The following table collects calculated Poisson's ratio and entropy at 298 K for 19 crystals of three elements. We obtain them with PET-OMAD-S in UPET 0.3.1.

```
crystal,Poisson's ratio,entropy at 298 K (J/(K·mol of atoms))
ScHf3N4 (Pm-3m),0.2182,19.6
RuAsS (P2_1/c),0.2345,23.3
Sr2FeH6 (Fm-3m),0.2385,13.8
KMgSb (P4/nmm),0.2405,39.8
K2PtBr4 (P4/mmm),0.2572,47.3
BaSrTe2 (P4/mmm),0.2614,48.9
Ta3NbP4 (C2),0.2719,24.6
Mo3P2C (R32),0.2757,19.1
K8SeS3 (Pm-3m),0.2760,40.9
BaTiO3 (R3m),0.2971,21.7
AlInP2 (P-4m2),0.3004,27.2
ScAlN2 (C2/m),0.3023,13.5
MgGeAs2 (I-42d),0.3055,33.5
CdGeN2 (R3m),0.3272,22.6
HfSnO4 (I4_1md),0.3342,20.0
ZnSiO3 (R-3),0.3442,14.5
Li2PtSb (F-43m),0.3530,31.8
GaAgSe2 (I-42d),0.3754,41.2
Zr3TiH8 (I4/mmm),0.4342,11.1
```

The Poisson's ratio ranges from 0.2182 for ScHf3N4 to 0.4342 for Zr3TiH8. We find no clear pattern between the entropy at 298 K and the Poisson's ratio in these crystals. A similar entropy at 298 K, 40.9 J/(K·mol of atoms) for K8SeS3 and 41.2 J/(K·mol of atoms) for GaAgSe2, does not bring a similar Poisson's ratio. The values are 0.2760 and 0.3754.